The bulk modulus and Debye temperature listed here for 15 crystals of space group Immm are calculated values (MACE-MPA-0, MACE). Unlike the other columns, the mean atomic mass is fixed by the formula alone.

| crystal | bulk modulus (GPa) | elastic Debye temperature (K) | mean atomic mass (u) |
|---|---|---|---|
| Ni4Rh | 217.00 | 464 | 67.54 |
| Mn2Ni5 | 150.35 | 447 | 57.62 |
| TiSi2SnO8 | 225.91 | 806 | 29.23 |
| Fe3Ni2 | 156.48 | 417 | 56.98 |
| Sc3SN2 | 144.58 | 705 | 32.49 |
| SiGe2SnO8 | 211.15 | 683 | 35.00 |
| Ti2TaRuO8 | 207.60 | 552 | 42.15 |
| Fe3Pd | 165.91 | 381 | 68.49 |
| MnCo5NiPt | 180.15 | 449 | 75.42 |
| Ta2NbC3 | 368.47 | 611 | 81.81 |
| Ti2GeSnO8 | 187.44 | 648 | 34.59 |
| Zr2MoN3 | 248.44 | 480 | 53.40 |
| GaIn2Te3 | 39.72 | 180 | 113.69 |
| HfGeSn2O8 | 176.93 | 512 | 51.38 |
| Nb3RuO8 | 222.80 | 514 | 42.32 |

No crystal in the table exceeds TiSi2SnO8 in Debye temperature (806 K), and none falls below GaIn2Te3 (180 K). On the whole, the mean atomic mass is lower for crystals whose Debye temperature is higher. The tendency fails for Ta2NbC3 compared with Fe3Ni2. Its Debye temperature is higher (611 K against 417 K), but its mean atomic mass is higher (81.81 u against 56.98 u). Crystals that contain tin (4 in the table) average 662 K in Debye temperature, while the others average 473 K.